**Zirconium vacancies compared by defect formation energy, outward shift of the neighbours and maximum shift of a host atom**

Calculated values of defect formation energy, outward shift of the neighbours and maximum shift of a host atom for 13 zirconium vacancies follow. All runs used PET-OMat-S in UPET 0.3.1.

```
crystal     crystal structure                                      defect  defect formation energy (eV)  mean outward shift of neighbours (Å)  max. shift of a host atom (Å)
ZrTiN2                  P-6m2                Zr vacancy, cell of 35 atoms                         3.591                                  0.09                           0.09
Zr2Hf2CN3                R-3m                Zr vacancy, cell of 31 atoms                         2.934                                  0.09                           0.10
ZrWN2                   P-6m2                Zr vacancy, cell of 31 atoms                         2.784                                 -0.10                           0.19
CaLi2ZrAs4               P4mm                Zr vacancy, cell of 31 atoms                         4.334                                  0.02                           0.11
ZrAl3                  I4/mmm                Zr vacancy, cell of 31 atoms                         2.511                                 -0.06                           0.13
ZrTa2C3                  Pmmn                Zr vacancy, cell of 23 atoms                         5.753                                  0.05                           0.10
Zr2Ag                  I4/mmm                Zr vacancy, cell of 26 atoms                         2.461                                 -0.03                           0.12
ZrPd3              Cu3Au type                Zr vacancy, cell of 31 atoms                        -0.351                                  0.00                           0.00
Zr4Co7Si6               Im-3m                Zr vacancy, cell of 33 atoms                         3.818                                 -0.07                           0.14
ZrSi                     Cmcm                Zr vacancy, cell of 23 atoms                         1.838                                 -0.04                           0.07
ZrO2                 I4_1/amd                Zr vacancy, cell of 29 atoms                        17.244                                  0.21                           0.35
Zr3CN                     R3c                Zr vacancy, cell of 29 atoms                         4.247                                  0.16                           0.26
Zr3HfO8                 P-4m2  Zr vacancy (site 1 of 2), cell of 47 atoms                        16.054                                  0.18                           0.20
```

The defect formation energy tends to be higher where the outward shift of the neighbours is larger. Compare the Zr vacancy in ZrPd3 and the Zr vacancy in ZrWN2: the outward shift of the neighbours is 0.00 Å against -0.10 Å, the defect formation energy -0.351 eV against 2.784 eV, so the Zr vacancy in ZrPd3 combines a larger outward shift of the neighbours with a defect formation energy that is lower. The outward shift of the neighbours is largest for the Zr vacancy in ZrO2 (0.21 Å) and smallest for the Zr vacancy in ZrWN2 (-0.10 Å).

The pure elements serve as the reservoir for exchanged atoms, and every defect is neutral.